Results for films that contain lithium: band gap, work function and surface energy

The table lists the band gap, work function and surface energy of 8 films that contain lithium, which I calculated with r2SCAN in VASP 6.6.1.

```
crystal,crystal structure,film,band gap (eV),work function (eV),surface energy (J/m²)
LiIn(110),CsCl type,9.4 Å,0.0,3.5,0.442
LiHg3(0001),P6_3/mmc,7.2 Å,0.0,3.9,0.460
Li2InNi(110),F-43m,6.5 Å,0.0,3.7,0.972
LiTiO2(001),I4_1/amd,8.4 Å,0.0,2.2,0.976
LiGa2Ir(110),Heusler,6.4 Å,0.0,4.4,1.091
LiLu2Pt(110),Heusler,9.6 Å,0.0,3.3,1.151
LiSc2Pt(110),Heusler,9.2 Å,0.0,3.8,1.375
Na2LiRh3O6(010),C2/m,4.7 Å,0.0,3.7,2.072
```

In this table I see no clear relation between the surface energy and the work function. The surface energy ranges from 0.442 J/m² for LiIn(110) to 2.072 J/m² for Na2LiRh3O6(010). With a surface energy of 0.972 J/m² for Li2InNi(110) and 0.976 J/m² for LiTiO2(001), the two are close, yet the work function differs clearly: 3.7 eV against 2.2 eV.